The table lists the band gap, electron affinity and ionisation energy of 8 films with (110) faces, calculated with PBE+D3 in SIESTA 5.4.2.

| crystal | crystal structure | film | band gap (eV) | electron affinity (eV) | ionisation energy (eV) |
|---|---|---|---|---|---|
| CdO(110) | zinc blende | 3.6 Å | 1.18 | 4.6 | 5.75 |
| Zn5Se3O2(110) | – | 10 Å, O at the surface | 0.55 | 4.5 | 5.01 |
| CdS(110) | zinc blende | 12.4 Å | 1.68 | 4.2 | 5.90 |
| ZnSe(110) | zinc blende | 8.0 Å | 2.07 | 3.8 | 5.86 |
| Zn5Se3S2(110) | – | 10 Å, S at the surface | 1.95 | 3.8 | 5.72 |
| InSb(110) | zinc blende | 4.7 Å | 1.11 | 3.5 | 4.64 |
| AlN(110) | zinc blende | 7.7 Å | 2.37 | 3.2 | 5.53 |
| H4BrN(110) | P-43m | 8.4 Å | 3.96 | 1.5 | 5.43 |

The electron affinity and the band gap broadly move in opposite directions across the table. CdS(110) and InSb(110) depart from this. CdS(110) has the larger electron affinity (4.2 eV against 3.5 eV), yet its band gap is larger (1.68 eV against 1.11 eV). At the two ends of the range in band gap stand H4BrN(110), with 3.96 eV, and Zn5Se3O2(110), with 0.55 eV.